### Table of crystals of space group P-3m1 with Young's modulus, Poisson's ratio and elastic constant C13

The numbers below are calculated, not measured: Young's modulus, Poisson's ratio and elastic constant C13 for 7 crystals of space group P-3m1, obtained with PBE in the unnamed code.

| crystal | Young's modulus (GPa) | Poisson's ratio | C13 (GPa) |
|---|---|---|---|
| Mn2NiO3 | 143 | 0.35 | 115.9 |
| LuInCu2O4 | 100 | 0.36 | 90.8 |
| Cd2PbSe2S | 65 | 0.32 | 43.2 |
| SnPb2S3 | 77 | 0.26 | 39.5 |
| SnPb2Se3 | 70 | 0.25 | 35.4 |
| CdPb2Te2Se | 46 | 0.33 | 33.2 |
| CsScMo2O8 | 37 | 0.23 | 9.6 |

Of all the entries, CsScMo2O8 has the lowest elastic constant C13 (9.6 GPa), while Mn2NiO3 has the highest (115.9 GPa). There is a general tendency for the elastic constant C13 to be higher when the Young's modulus is higher, but it is a tendency, not a strict rule. For SnPb2S3 and Cd2PbSe2S, the Young's modulus is 77 GPa and 65 GPa, and the elastic constant C13 is 39.5 GPa and 43.2 GPa. Here the crystal with the higher Young's modulus has the lower elastic constant C13, against the tendency. Splitting the table helps here: 4 crystals contain lead, with a mean elastic constant C13 of 37.8 GPa, while the others average 72.1 GPa.